## Calculated longitudinal speed of sound and Debye temperature for crystals that contain aluminium

Here is a table of 9 crystals that contain aluminium with their longitudinal speed of sound and Debye temperature, all calculated with PET-OMat-S in UPET 0.3.1.

| crystal | structure | longitudinal speed of sound (km/s) | elastic Debye temperature (K) |
|---|---|---|---|
| MnAlNiAu | Pmmm | 4.234 | 306.14 |
| LaAl2 | cubic Laves | 5.158 | 368.16 |
| Al2AsP | P4/mmm | 6.448 | 444.22 |
| Al2CuPt | P4/mmm | 4.766 | 304.21 |
| AlCuAg2 | Cm | 4.218 | 265.39 |
| Li2AlGaSe4 | Pc | 4.062 | 258.57 |
| Al3RhN | Pm-3m | 6.700 | 428.50 |
| Al8Ag3Au4Pt | P1 | 3.803 | 222.82 |
| AlB3P4 | Amm2 | 9.427 | 781.37 |

At the top end of the Debye temperature column sits AlB3P4 with 781.37 K. At the bottom end sits Al8Ag3Au4Pt with 222.82 K. If you compare longitudinal speeds of sound and Debye temperatures, the crystals with the higher longitudinal speeds of sound mostly also have the higher Debye temperatures. Al2CuPt and MnAlNiAu are a case where the trend breaks. Although Al2CuPt has the higher longitudinal speed of sound, at 4.766 km/s versus 4.234 km/s, its Debye temperature is lower, at 304.21 K versus 306.14 K.